## Calculated values for crystals of space group Cmmm that contain chlorine: mean nearest-neighbour distance, density and band gap

The table that follows gives calculated values of mean nearest-neighbour distance, density and band gap for 13 crystals of space group Cmmm that contain chlorine. All calculations were run in VASP with PBE.

```
crystal,mean nearest-neighbour distance (Å),density (g/cm³),band gap (eV)
Cs2CdPbBr3Cl3,3.00,4.2,1.692
MgZnCl4,2.46,2.9,3.298
Li2CoCl4,2.48,2.6,0.373
Cs3RbCl4,3.57,3.6,4.933
Li4BrCl3,2.60,2.5,5.424
Sr2Cl2O,2.72,3.5,3.447
BiSbN2Cl2,2.35,5.9,0.000
RbKSr2Cl6,2.98,2.5,4.806
TaBiN2Cl2,2.25,7.0,0.000
MnZnCl4,2.46,3.2,1.386
Na6BrCl5,2.84,2.3,4.796
NbBiN2Cl2,2.26,5.8,0.000
Ba2Cl2O,2.88,4.1,2.925
```

A larger mean nearest-neighbour distance generally goes along with a larger band gap in this table. Counter to this trend, the mean nearest-neighbour distance of Cs2CdPbBr3Cl3 (3.00 Å) is larger than that of Li4BrCl3 (2.60 Å), and yet the band gap of Cs2CdPbBr3Cl3 (1.692 eV) is smaller than that of Li4BrCl3 (5.424 eV). Calculated with PBE, volumes are usually slightly above the measured values and densities slightly below them.